Results for crystals that contain lithium: Debye temperature, Young's modulus and longitudinal speed of sound

For 16 crystals that contain lithium, the Debye temperature, Young's modulus and longitudinal speed of sound were computed with UPET using PET-OMAD-S. The values are collected in the table below. As for the mean atomic mass, it follows from the formula alone and is not a product of the calculations.

```
crystal,structure,elastic Debye temperature (K),Young's modulus (GPa),longitudinal speed of sound (km/s),mean atomic mass (u)
Na2Li4HgPb,P4/mmm,173.08,25.72,2.648,60
LiBi,P4/mmm,163.09,39.86,2.731,108
Li2InPb,P4/mmm,187.70,42.18,2.828,84
LiBr,wurtzite,156.38,14.82,3.056,43
CsLiS,P4/nmm,229.30,38.19,3.352,57
LiAl3Ag2Te6,P31m,173.63,36.58,3.405,89
Li9Bi2Sb,Immm,262.59,49.38,3.484,50
Li2MgBi,P4/mmm,283.32,64.72,3.694,62
LiIn2Ru,Heusler,295.29,113.66,4.374,84
LiMgPdSn,F-43m,303.19,90.44,4.386,64
Li4MgZn3As4,P-43m,380.73,94.39,4.955,46
Li8TeS3,Pm-3m,430.95,62.49,5.502,23
LiTaO3,R3c,520.25,217.40,5.752,47
LiMg,CsCl type,418.32,38.33,5.907,16
Na2LiCo3O6,C2/m,688.68,233.04,7.279,27
Li7NbO6,R3,695.66,148.25,7.530,17
```

Broadly speaking, Debye temperature and longitudinal speed of sound move together: the crystals whose Debye temperature is higher mostly show a higher longitudinal speed of sound. The tendency is not without exceptions. Thus Na2Li4HgPb has a higher Debye temperature than LiBr (173.08 K against 156.38 K), yet its longitudinal speed of sound is lower: 2.648 km/s compared with 3.056 km/s. The highest Debye temperature in the table, 695.66 K, belongs to Li7NbO6, whereas LiBr has the lowest, 156.38 K.

Calculations of this kind do not show whether all of these crystals can be made. Some of them exist only on paper.